This table collects calculated band gaps for 11 crystals of space group Cm. The method throughout is LDA, and the program is CP2K. Before these calculations, the structures had been relaxed with another method, r2SCAN+D3(BJ). The mean atomic mass is given from the formula of each crystal. No calculation of the structure enters it.

\begin{tabular}{lrr}
\hline
crystal & band gap (eV) & mean atomic mass (u) \\
\hline
Ti2Sn3Se5S5 & 0.195 & 67 \\
Sb4Te3Se3 & 0.196 & 111 \\
InBi2SbTe6 & 0.243 & 142 \\
Sb4Te4SeS & 0.414 & 111 \\
Sn3Se5S & 0.538 & 87 \\
AlB4As2N3 & 0.560 & 26 \\
Mo4TeSe4S3 & 0.579 & 77 \\
GaB4As2N3 & 0.604 & 30 \\
Mo2TeS3 & 0.753 & 69 \\
ScB7N8 & 0.946 & 15 \\
AlB7N8 & 1.706 & 13 \\
\hline
\end{tabular}

Among these crystals the band gap is largest for AlB7N8 and smallest for Ti2Sn3Se5S5, with values of 1.706 eV and 0.195 eV. Broadly, the mean atomic mass moves against the band gap: a larger band gap mostly goes with a lower mean atomic mass. Compare Sb4Te4SeS with Ti2Sn3Se5S5: the band gap of Sb4Te4SeS is larger (0.414 eV against 0.195 eV), while its mean atomic mass is higher (111 u against 67 u). This runs against the tendency. For the 4 crystals that contain boron, the mean band gap comes to 0.954 eV. The remaining crystals give a mean of 0.417 eV.

Whether all of these crystals can be prepared is not something these calculations can answer. Some are known only from calculations.